# Data set: transverse speed of sound, mean nearest-neighbour distance and maximum zone-centre phonon frequency without LO shift of crystals of space group P3m1

Here we report the transverse speed of sound, mean nearest-neighbour distance and maximum zone-centre phonon frequency without LO shift for 14 crystals of space group P3m1, all calculated with SevenNet-0 using SevenNet.

| crystal | transverse speed of sound (km/s) | mean nearest-neighbour distance (Å) | max. phonon at Γ, no LO shift (cm⁻¹) |
|---|---|---|---|
| ZnCd2HgTe4 | 1.3 | 2.803 | 155.79 |
| Al3CuAg | 1.3 | 2.542 | 289.84 |
| Sc3Al2InN6 | 3.7 | 2.010 | 726.36 |
| NbSiC2 | 3.7 | 1.954 | 795.12 |
| Mg3HgS4 | 2.3 | 2.484 | 341.46 |
| Si7SnC8 | 5.4 | 1.911 | 859.88 |
| Cd6SeS5 | 1.6 | 2.581 | 272.73 |
| Mg2Cd2TeSe3 | 1.7 | 2.648 | 283.00 |
| MgZnCd2O4 | 2.1 | 2.068 | 540.79 |
| Hf2TiCN2 | 3.3 | 2.214 | 573.51 |
| TaNb3CN3 | 1.8 | 2.010 | 633.71 |
| Mg3TeS2 | 2.5 | 2.522 | 345.57 |
| Mg6TeSe5 | 2.3 | 2.613 | 291.30 |
| Zn5PbSe6 | 1.6 | 2.522 | 203.76 |

The 4 crystals that contain carbon have a mean transverse speed of sound of 3.6 km/s. The others average 2.0 km/s. In most cases, a crystal whose transverse speed of sound is higher also has a higher maximum zone-centre phonon frequency without LO shift. Mg3TeS2 breaks the pattern relative to TaNb3CN3. Its transverse speed of sound is higher (2.5 km/s against 1.8 km/s), while its maximum zone-centre phonon frequency without LO shift is lower (345.57 cm⁻¹ against 633.71 cm⁻¹).